The following values of work function and density of states near the Fermi level for 11 films with (111) faces are calculated, not measured. The calculations used LDA as implemented in Quantum ESPRESSO. Structural relaxation was carried out separately, with PBE, before these values were calculated.

| crystal | crystal structure | film | work function (eV) | DOS within 0.2 eV of the Fermi level (states/eV per atom) |
|---|---|---|---|---|
| Ti(111) | – | 14 Å, Ti at the surface | 4.649 | 1.907 |
| Ti2Ta(111) | – | 14 Å, Ta at the surface | 5.178 | 1.679 |
| Ru(111) | fcc | 4.4 Å | 5.375 | 1.429 |
| Co3Ru2(111) | – | 10 Å, Ru at the surface | 5.572 | 1.414 |
| Ta(111) | – | 10 Å, Ta at the surface | 4.123 | 1.261 |
| Co3Cu2(111) | – | 10 Å, Cu at the surface | 5.362 | 0.863 |
| LiZn(111) | Fd-3m | 3.6 Å | 3.096 | 0.499 |
| CoSi2(111) | fluorite | 15.5 Å | 5.275 | 0.483 |
| Ir2P(111) | antifluorite | 9.7 Å | 5.288 | 0.333 |
| NiSi2(111) | fluorite | 12.6 Å | 4.781 | 0.325 |
| Au(111) | fcc | 16.8 Å | 5.569 | 0.312 |

The work function ranges from 3.096 eV for LiZn(111) to 5.572 eV for Co3Ru2(111). The density of states near the Fermi level and the work function do not appear to be related in any consistent way here.